Elastic constant C12, minimum direct gap and effective electron mass of crystals that contain yttrium

For each of 6 crystals that contain yttrium, the workflow calculated the elastic constant C12, minimum direct gap and effective electron mass with LDA, using the unnamed plane-wave code. The results are collected in the following table.

```
crystal            C12 (GPa)  minimum direct gap (eV)  electron mass (mₑ)
Y2ScGaN4 (R-3m)       143.06                    1.287               0.298
YAl3O6 (R3)           169.71                    5.196               0.462
LaYAl2O6 (P4/mmm)     143.24                    3.489               0.489
Y2ScInN4 (R-3m)       115.46                    1.379               0.390
YNbSiGeO8 (I-4m2)      76.92                    3.251               2.264
YNbSiGeS8 (I-4m2)      31.39                    0.761               0.270
```

The two properties tend to move together: where the minimum direct gap is larger, the elastic constant C12 is usually higher too. A counterexample appears with YNbSiGeO8 and Y2ScGaN4: with 3.251 eV against 1.287 eV, YNbSiGeO8 has the larger minimum direct gap, and still its elastic constant C12 is lower, at 76.92 GPa compared with 143.06 GPa.